**Computed refractive index at 589 nm with excitons and exciton binding energy of selected crystals of three elements**

The table lists the refractive index at 589 nm with excitons and exciton binding energy of 15 crystals of three elements, calculated with G0W0+BSE in VASP. The structures used here were first relaxed with HSE06. The mean atomic mass requires no calculation beyond the formula.

| crystal | refractive index at 589 nm, with excitons | mean atomic mass (u) | binding energy of the lowest direct exciton (eV) |
|---|---|---|---|
| NaNbO3 (cubic perovskite) | 2.442 | 32.8 | 0.327 |
| KNbO3 (P4mm) | 2.413 | 36.0 | 0.530 |
| NaTaO3 (R3c) | 2.353 | 50.4 | 0.500 |
| BaZrO3 (cubic perovskite) | 2.111 | 55.3 | 0.507 |
| Ca2HfO4 (I4/mmm) | 1.997 | 46.1 | 0.568 |
| NbAlO4 (C2/m) | 1.984 | 30.6 | 1.105 |
| Rb2PtCl6 (Fm-3m) | 1.797 | 64.3 | 2.366 |
| Cs2PtCl6 (Fm-3m) | 1.771 | 74.8 | 2.586 |
| Ti3SiO8 (P3m1) | 1.691 | 25.0 | 1.254 |
| Li2CO3 (P6_3/mmc) | 1.611 | 12.3 | 2.421 |
| SiPbO4 (F-43m) | 1.575 | 49.9 | 1.298 |
| TiSiO4 (F-43m) | 1.538 | 23.3 | 2.557 |
| HfSiO4 (F-43m) | 1.493 | 45.1 | 1.312 |
| SiGeO4 (F-43m) | 1.430 | 27.5 | 1.702 |
| Li2SiF6 (P321) | 1.367 | 17.3 | 2.302 |

A larger exciton binding energy mostly goes with a lower refractive index at 589 nm with excitons in this table. Cs2PtCl6 runs against this: its exciton binding energy is larger than that of HfSiO4 (2.586 eV against 1.312 eV), yet its refractive index at 589 nm with excitons is higher (1.771 against 1.493). Rb2PtCl6 and SiPbO4 also go against the tendency. The exciton binding energy of Rb2PtCl6 is larger (2.366 eV vs. 1.298 eV), but its refractive index at 589 nm with excitons (1.797) is higher than that of SiPbO4 (1.575). Cs2PtCl6 has the largest exciton binding energy in the table (2.586 eV), and NaNbO3 has the smallest exciton binding energy (0.327 eV).